Minimum direct gaps of crystals that contain caesium

Values of minimum direct gaps for 9 crystals that contain caesium. They were calculated in CP2K with PBE. Before these calculations, all structures had been relaxed with LDA. The mean atomic mass is given for reference. It follows directly from the formula.

| crystal | structure | mean atomic mass (u) | minimum direct gap (eV) |
|---|---|---|---|
| Cs2In2Br3F3 | R3m | 79 | 2.841 |
| Cs2ZrF6 | P-3m1 | 52 | 7.102 |
| Cs2RbTaO8 | I-42m | 55 | 3.789 |
| Cs2SnPbI6 | Pmc2_1 | 135 | 2.187 |
| Cs2YAsSe | P-6m2 | 102 | 0.190 |
| CsPt2Se3 | R-3m | 127 | 1.001 |
| Cs2TiIBrCl4 | I4mm | 74 | 1.224 |
| Cs2TiF6 | P-3m1 | 48 | 5.132 |
| Cs2SnF6 | P-3m1 | 55 | 5.797 |

Minimum direct gap and mean atomic mass tend to move in opposite directions. Where the minimum direct gap is larger, the mean atomic mass is mostly lower. Cs2SnPbI6 goes against this: its minimum direct gap is larger than that of Cs2YAsSe (2.187 eV against 0.190 eV), yet its mean atomic mass is higher (135 u against 102 u). The minimum direct gap of Cs2ZrF6 is 7.102 eV, the largest here. The minimum direct gap of Cs2YAsSe is 0.190 eV, the smallest here.